Listed below are 10 crystals that contain sulfur with their effective electron mass and band gap. The values were calculated in VASP at the TASK level. The calculations used structures previously relaxed with r2SCAN. The mean atomic mass was obtained from the formula of each crystal, not from the calculations.

| crystal | structure | electron mass (mₑ) | mean atomic mass (u) | band gap (eV) |
|---|---|---|---|---|
| Li4SiGeS6 | P1 | 1.6 | 26.74 | 3.6 |
| Mg3Zn3Se2S4 | P3m1 | 0.3 | 46.27 | 3.4 |
| Al2Se2S | Imm2 | 0.4 | 48.79 | 3.7 |
| Mg2Zn3TeS4 | R3m | 0.3 | 50.06 | 1.7 |
| CaAlSbS | R3m | 0.4 | 55.22 | 2.6 |
| Ag2HgSnS4 | Ama2 | 0.1 | 82.91 | 0.4 |
| CuSiBiS | R3m | 0.2 | 83.17 | 0.7 |
| In2Se2S | Imm2 | 0.2 | 83.93 | 2.0 |
| Sn2Se3S | C2 | 0.5 | 84.40 | 2.5 |
| MgPb2Se2S | P3m1 | 0.3 | 104.78 | 1.3 |

Where the band gap was larger, the effective electron mass was usually larger too. Mg3Zn3Se2S4 and Sn2Se3S went against this. With a band gap of 3.4 eV, Mg3Zn3Se2S4 exceeded Sn2Se3S, at 2.5 eV, yet the effective electron mass of Mg3Zn3Se2S4 was 0.3 mₑ and thus smaller than the 0.5 mₑ of Sn2Se3S. Another exception concerned In2Se2S and MgPb2Se2S. Although In2Se2S had the larger band gap, at 2.0 eV against 1.3 eV, its effective electron mass was smaller, at 0.2 mₑ against 0.3 mₑ for MgPb2Se2S. No crystal in the table had an effective electron mass above that of Li4SiGeS6, which was 1.6 mₑ, or below that of Ag2HgSnS4, which was 0.1 mₑ.